**Calculated mean nearest-neighbour distance and minimum direct gap for crystals with the antifluorite structure**

The mean nearest-neighbour distance and minimum direct gap in the following table were computed in VASP 6.6.1 with r2SCAN+D3(BJ), for 11 crystals with the antifluorite structure. The mean atomic mass in the table is not a result of the calculations. It follows directly from the formula.

| crystal | mean atomic mass (u) | mean nearest-neighbour distance (Å) | minimum direct gap (eV) |
|---|---|---|---|
| K2Te | 69 | 3.51 | 2.71 |
| Ba2Si | 101 | 3.46 | 0.17 |
| K2Se | 52 | 3.30 | 2.75 |
| Sr2Si | 68 | 3.29 | 0.51 |
| K2S | 37 | 3.18 | 3.04 |
| Na2Te | 58 | 3.12 | 2.77 |
| Ca2Si | 36 | 3.08 | 0.76 |
| Mg2Sn | 56 | 2.90 | 2.11 |
| Mg2Ge | 40 | 2.73 | 1.80 |
| Mg2Si | 26 | 2.72 | 2.49 |
| Na2O | 21 | 2.36 | 2.79 |

K2Te has the largest mean nearest-neighbour distance in the table, 3.51 Å, and Na2O the smallest, 2.36 Å. On the whole, the mean nearest-neighbour distance tends to be larger where the mean atomic mass is higher. This does not hold for Mg2Sn and K2S. Although Mg2Sn has a higher mean atomic mass, 56 u against 37 u, its mean nearest-neighbour distance of 2.90 Å is smaller than the 3.18 Å of K2S. The same happens with Na2Te and K2Se. Although Na2Te has a higher mean atomic mass than K2Se (58 u versus 52 u), it has a mean nearest-neighbour distance of 3.12 Å, which is smaller than the 3.30 Å found for K2Se. The mean nearest-neighbour distance rises steadily along the series Mg2Si 2.72 Å, Mg2Ge 2.73 Å, Mg2Sn 2.90 Å, in which one element descends its group of the periodic table.